We look at 19 point defects in crystals that contain silicon in this table. The defect formation energy and density of states near the Fermi level were calculated with PBEsol, using Quantum ESPRESSO 7.5.

| crystal | crystal structure | defect | defect formation energy (eV) | DOS within 0.4 eV of the Fermi level (states/eV per atom) |
|---|---|---|---|---|
| HgPt10Si2Pb | Pmmm | Si vacancy, cell of 27 atoms | 4.520 | 0.633 |
| TaSiC2 | P6_3mc | C vacancy (3-fold site), cell of 31 atoms | 1.491 | 0.340 |
| SiGe2Pb | P-4m2 | O interstitial, cell of 33 atoms | −2.586 | 0.116 |
| Si2GeC | Pm | C vacancy (site 2 of 3), cell of 23 atoms | 0.124 | 0.199 |
| V3Si | Pm-3n | Si-on-V antisite, cell of 32 atoms | −0.913 | 0.973 |
| WSi2 | I4/mmm | N interstitial, −1.2% biaxial strain in the (001) plane, cell of 28 atoms | 2.812 | 0.152 |
| CoNi3Si8 | Cmmm | Ni vacancy (site 1 of 2), cell of 23 atoms | 2.640 | 0.259 |
| CoNiSi4 | P4/mmm | Co vacancy, −1% biaxial strain in the (001) plane, cell of 23 atoms | 3.158 | 0.228 |
| HfSi | Pnma | Hf interstitial, cell of 33 atoms | 6.864 | 0.391 |
| TiNiSi4 | R-3m | Ni vacancy, cell of 23 atoms | 2.115 | 0.391 |
| NaAlSi | P4/nmm | H interstitial, +0.75% biaxial strain in the (001) plane, cell of 25 atoms | 0.406 | 0.175 |
| Ni2Si | Pnma | Si-on-Ni antisite (site 1 of 2), cell of 24 atoms | 3.262 | 0.408 |
| TiPdSi2 | Pmn2_1 | Ti vacancy, cell of 31 atoms | 1.887 | 0.443 |
| NbSiC2 | P3m1 | Si vacancy (site 2 of 2), cell of 31 atoms | 6.086 | 0.331 |
| Ti2SiGe | P-6m2 | Ti vacancy, cell of 35 atoms | 2.988 | 0.612 |
| YAlRu3Si | P-6m2 | Ru-on-Al antisite, cell of 36 atoms | 1.975 | 0.935 |
| Ti3TaSi4 | Pmmm | Ta-on-Ti antisite (site 2 of 3), cell of 32 atoms | 0.637 | 0.576 |
| Y3Si2I | P-3m1 | Si interstitial, cell of 25 atoms | 0.107 | 0.350 |
| W2MoSi6 | Fmmm | Si vacancy (next to 3 Mo, 5 Si and 2 W), cell of 26 atoms | 3.065 | 0.344 |

The highest density of states near the Fermi level belongs to the Si-on-V antisite in V3Si (0.973 states/eV per atom). The lowest density of states near the Fermi level belongs to the O interstitial in SiGe2Pb (0.116 states/eV per atom). There is no clear link between the density of states near the Fermi level and the defect formation energy here.

A note on the defects: they carry no charge, and their energies assume atoms are exchanged with the pure elements.